Using GPAW and PBEsol, we determined the longitudinal speed of sound, shear modulus and maximum zone-centre phonon frequency without LO shift of 13 crystals of space group Amm2. The table summarizes these results.

| crystal | longitudinal speed of sound (km/s) | shear modulus (GPa) | max. phonon at Γ, no LO shift (cm⁻¹) |
|---|---|---|---|
| Si7Ge | 7.902 | 59.96 | 500.4 |
| B4BiP3 | 7.403 | 114.00 | 800.9 |
| TaNbB2 | 7.307 | 222.19 | 622.7 |
| Al4AsP3 | 7.225 | 43.92 | 426.4 |
| TiCrH | 7.007 | 74.14 | 1802.6 |
| Si5Ge3 | 6.251 | 39.76 | 484.2 |
| Al4As3P | 6.205 | 40.81 | 400.6 |
| Al4SbAs3 | 5.442 | 35.99 | 371.2 |
| Al3BSb2As2 | 5.200 | 37.84 | 498.2 |
| Zn3CdO4 | 5.188 | 26.67 | 572.0 |
| TiTaGe2 | 4.821 | 49.43 | 314.5 |
| Al3InSb2As2 | 4.665 | 30.28 | 337.8 |
| YVPb2O6 | 3.680 | 21.17 | 823.0 |

A higher shear modulus was, as a rule, accompanied by a higher longitudinal speed of sound. The comparison of TiTaGe2 with Si5Ge3 ran counter to this: a shear modulus of 49.43 GPa against 39.76 GPa came with a longitudinal speed of sound of 4.821 km/s against 6.251 km/s, so the longitudinal speed of sound of TiTaGe2 was lower. The highest shear modulus in the table was found for TaNbB2, at 222.19 GPa, and the lowest for YVPb2O6, at 21.17 GPa.